The band gap and formation energy of 7 crystals of space group P4/mmm that contain boron are collected here. Each value is the result of a calculation with PBE in CP2K.

```json
[
  {"crystal": "SnPbB12", "band gap (eV)": 0.821, "formation energy (eV/atom)": 0.159},
  {"crystal": "ZrHfB2", "band gap (eV)": 0.000, "formation energy (eV/atom)": -0.483},
  {"crystal": "HfVB2", "band gap (eV)": 0.000, "formation energy (eV/atom)": -0.304},
  {"crystal": "GePbB12", "band gap (eV)": 0.478, "formation energy (eV/atom)": 0.218},
  {"crystal": "SiPbB12", "band gap (eV)": 0.398, "formation energy (eV/atom)": 0.295},
  {"crystal": "ZrVB2", "band gap (eV)": 0.000, "formation energy (eV/atom)": -0.253},
  {"crystal": "Na4BN2Cl", "band gap (eV)": 0.924, "formation energy (eV/atom)": -0.681}
]
```

- No clear trend links the formation energies to the band gaps in these data.
- In the series SiPbB12 0.398 eV, GePbB12 0.478 eV, SnPbB12 0.821 eV, only one element changes, moving down its group, and the band gap increases every time.
- Of the crystals listed, 3 contain lead. Their mean band gap is 0.566 eV, while the remaining crystals average 0.231 eV.